### Calculated longitudinal speed of sound, volume per atom, formation energy and elastic constant C11 of crystals of space group P-6m2

The table lists the longitudinal speed of sound, volume per atom, formation energy and elastic constant C11 of 9 crystals of space group P-6m2, calculated with PET-OMat-S in UPET 0.3.1.

```
crystal   longitudinal speed of sound (km/s)  volume per atom (Å³)  formation energy (eV/atom)  C11 (GPa)
Ca3SeS2                                  5.7                 24.56                     -2.0426         94
CaLiAs                                   5.0                 21.73                     -0.9094         96
Y2NiSi3                                  5.6                 18.50                     -0.7138        162
V2PSe                                    6.5                 14.55                     -0.6480        201
Ru3MoSi4                                 6.6                 13.77                     -0.4412        288
DyFePd4                                  4.3                 17.70                     -0.3708        178
Fe3Ge2                                   5.3                 13.68                     -0.0730        225
Co6NiPt                                  5.0                 11.51                     -0.0393        285
InNi3Bi                                  4.0                 16.70                      0.0750        167
```

In most cases the volume per atom is smaller where the elastic constant C11 is higher. Ru3MoSi4 deviates from this trend: its elastic constant C11 (288 GPa) exceeds that of Fe3Ge2 (225 GPa), yet its volume per atom (13.77 Å³) is larger than that of Fe3Ge2 (13.68 Å³). Among the listed crystals, elastic constant C11 is highest for Ru3MoSi4 (288 GPa) and lowest for Ca3SeS2 (94 GPa).